### Films with (100) faces: surface energy, work function, mean nearest-neighbour distance and density of states near the Fermi level

Using SIESTA 5.4.2 with LDA, the surface energy, work function, mean nearest-neighbour distance and density of states near the Fermi level were calculated for 7 films with (100) faces. The table shows the results.

| crystal | crystal structure | film | surface energy (J/m²) | work function (eV) | mean nearest-neighbour distance (Å) | DOS within 0.2 eV of the Fermi level (states/eV per atom) |
|---|---|---|---|---|---|---|
| WO2(100) | rutile | 7.4 Å | 2.4 | 6.1 | 1.9278 | 0.369 |
| NiPtSi2(100) | Pmn2_1 | 5.2 Å | 2.1 | 4.8 | 2.2791 | 0.446 |
| NiGe(100) | Pnma | 5.3 Å | 2.1 | 4.6 | 2.3150 | 0.527 |
| NiPdSi2(100) | P2_1 | 4.5 Å | 1.2 | 5.0 | 2.3613 | 0.395 |
| Sc2Ni2Sn(100) | P4/mbm | 10.5 Å | 1.9 | 2.9 | 2.5266 | 0.547 |
| Nb2WMo2(100) | C2/m | 13.0 Å | 3.2 | 3.5 | 2.6468 | 0.650 |
| InSb(100) | I-4m2 | 8.7 Å | 0.6 | 4.6 | 2.9691 | 0.402 |

At the top of the range of density of states near the Fermi level is Nb2WMo2(100) with 0.650 states/eV per atom. At the bottom is WO2(100) with 0.369 states/eV per atom. On the whole, the density of states near the Fermi level is lower where the work function is larger. Compare NiPtSi2(100) with InSb(100). The work function of NiPtSi2(100) is larger (4.8 eV against 4.6 eV), while its density of states near the Fermi level is higher (0.446 states/eV per atom against 0.402 states/eV per atom).